Crystals that contain zinc: density, mean nearest-neighbour distance and band gap

The table below holds 11 crystals that contain zinc. Its columns give the density, mean nearest-neighbour distance and band gap. The values come from calculations with PW91 in Quantum ESPRESSO. The mean atomic mass follows from the formula, not from the calculations.

| crystal | structure | mean atomic mass (u) | density (g/cm³) | mean nearest-neighbour distance (Å) | band gap (eV) |
|---|---|---|---|---|---|
| LiZn | Fd-3m | 36.2 | 4.1 | 2.668 | 0.0 |
| ZnAg2Ge | Heusler | 88.4 | 8.4 | 2.837 | 0.0 |
| Zn3SeS2 | P3m1 | 56.5 | 4.4 | 2.370 | 1.4 |
| ZnO | zinc blende | 40.7 | 5.5 | 2.000 | 0.7 |
| ZnO | P4_2/mnm | 40.7 | 5.3 | 1.963 | 0.8 |
| ZnO | wurtzite | 40.7 | 5.5 | 1.996 | 0.8 |
| ZnO | rock salt | 40.7 | 6.7 | 2.162 | 0.8 |
| LiZnSb | P6_3mc | 64.7 | 5.2 | 2.747 | 0.4 |
| Zn2TeS | P3m1 | 72.6 | 4.9 | 2.439 | 0.2 |
| Zn2SeS | P3m1 | 60.4 | 4.6 | 2.386 | 1.4 |
| Zn2PbSbP | P4mm | 98.1 | 6.3 | 2.721 | 0.0 |

Look at the band gap and the mean nearest-neighbour distance side by side. Where the band gap is larger, the mean nearest-neighbour distance is mostly smaller. One exception is Zn2SeS against ZnO (zinc blende). Zn2SeS has the larger band gap (1.4 eV against 0.7 eV). Yet its mean nearest-neighbour distance is larger: 2.386 Å against 2.000 Å. We see the same break with Zn3SeS2 and ZnO (P4_2/mnm). For Zn3SeS2, the band gap is 1.4 eV. For ZnO (P4_2/mnm), it is 0.8 eV. So Zn3SeS2 has the larger band gap of the two. Still, its mean nearest-neighbour distance is larger: 2.370 Å for Zn3SeS2 and 1.963 Å for ZnO (P4_2/mnm). Of all crystals in the table, ZnAg2Ge has the largest mean nearest-neighbour distance, at 2.837 Å. The smallest mean nearest-neighbour distance belongs to ZnO (P4_2/mnm), at 1.963 Å.